Crystals that contain thallium compared by density, volume per atom and formation energy

We calculate the density, volume per atom and formation energy of 11 crystals that contain thallium with PET-MAD-S 1.6 in UPET 0.3.1 and collect the values in the table below. We obtain the mean atomic mass from the formula, not from the calculations.

```json
[
  {"crystal": "CsRbTlBiCl6", "structure": "F-43m", "mean atomic mass (u)": 84.44, "density (g/cm³)": 3.807, "volume per atom (Å³)": 36.832, "formation energy (eV/atom)": -1.641},
  {"crystal": "CsTlICl", "structure": "P4mm", "mean atomic mass (u)": 124.91, "density (g/cm³)": 4.518, "volume per atom (Å³)": 45.911, "formation energy (eV/atom)": -1.550},
  {"crystal": "Cs2GaTlBr3F3", "structure": "R3m", "mean atomic mass (u)": 83.66, "density (g/cm³)": 4.948, "volume per atom (Å³)": 28.075, "formation energy (eV/atom)": -1.814},
  {"crystal": "Y3TlP4", "structure": "Pm-3m", "mean atomic mass (u)": 74.37, "density (g/cm³)": 5.308, "volume per atom (Å³)": 23.267, "formation energy (eV/atom)": -1.273},
  {"crystal": "Y6Tl2SiC", "structure": "Fm-3m", "mean atomic mass (u)": 98.23, "density (g/cm³)": 6.079, "volume per atom (Å³)": 26.833, "formation energy (eV/atom)": -0.491},
  {"crystal": "Tl6I3N", "structure": "Fm-3m", "mean atomic mass (u)": 162.10, "density (g/cm³)": 6.470, "volume per atom (Å³)": 41.603, "formation energy (eV/atom)": -0.100},
  {"crystal": "Sc2Tl", "structure": "P6_3/mmc", "mean atomic mass (u)": 98.10, "density (g/cm³)": 7.034, "volume per atom (Å³)": 23.158, "formation energy (eV/atom)": -0.350},
  {"crystal": "InTlAs2", "structure": "P4/mmm", "mean atomic mass (u)": 117.26, "density (g/cm³)": 7.631, "volume per atom (Å³)": 25.515, "formation energy (eV/atom)": 0.088},
  {"crystal": "Tl4TeSeC2", "structure": "R3m", "mean atomic mass (u)": 131.01, "density (g/cm³)": 8.421, "volume per atom (Å³)": 25.835, "formation energy (eV/atom)": 0.728},
  {"crystal": "Ga2InTl3C3", "structure": "P-62m", "mean atomic mass (u)": 100.38, "density (g/cm³)": 8.468, "volume per atom (Å³)": 19.685, "formation energy (eV/atom)": 0.695},
  {"crystal": "TlAuSe2", "structure": "I-4m2", "mean atomic mass (u)": 139.82, "density (g/cm³)": 9.081, "volume per atom (Å³)": 25.567, "formation energy (eV/atom)": 0.010}
]
```

Of all entries, Tl4TeSeC2 reaches the highest formation energy (0.728 eV/atom), while Cs2GaTlBr3F3 stays at the lowest (−1.814 eV/atom). A higher formation energy tends to go with a higher density.

Tl4TeSeC2 breaks the pattern relative to TlAuSe2. Its formation energy is higher (0.728 eV/atom against 0.010 eV/atom), and still its density is lower (8.421 g/cm³ against 9.081 g/cm³). We split the table: the 3 crystals that contain caesium average −1.668 eV/atom in formation energy, the others −0.087 eV/atom.